For this exercise we computed the formation energy, minimum direct gap and lattice parameter a of 6 crystals of space group Pm-3m that contain iodine with PBE, using VASP, and collected the results in the following table.

\begin{tabular}{lrrr}
\hline
crystal & formation energy (eV/atom) & minimum direct gap (eV) & a (Å) \\
\hline
Ag3SI & -0.08 & 1.113 & 4.99 \\
Ag4I3Cl & -0.31 & 2.071 & 6.04 \\
Li4I3Cl & -1.38 & 4.352 & 5.86 \\
Na4I3Cl & -1.45 & 3.789 & 6.37 \\
Ca3PI3 & -1.49 & 1.341 & 6.20 \\
K4I3Cl & -1.66 & 4.028 & 7.03 \\
\hline
\end{tabular}

- Of all the crystals here, K4I3Cl has the largest lattice parameter a (7.03 Å), while Ag3SI has the smallest (4.99 Å).
- On the whole, the lattice parameter a falls as the formation energy rises: where the formation energy is higher, the lattice parameter a is usually smaller.
- Not every pair follows the trend. Compare Ag4I3Cl and Li4I3Cl: the formation energy is -0.31 eV/atom for Ag4I3Cl and -1.38 eV/atom for Li4I3Cl, while the lattice parameter a is 6.04 Å and 5.86 Å, so here the lattice parameter a is larger for the crystal whose formation energy is higher.
- In Li4I3Cl 5.86 Å, Na4I3Cl 6.37 Å, K4I3Cl 7.03 Å, where only one element changes down a group of the periodic table, each step brings a higher lattice parameter a.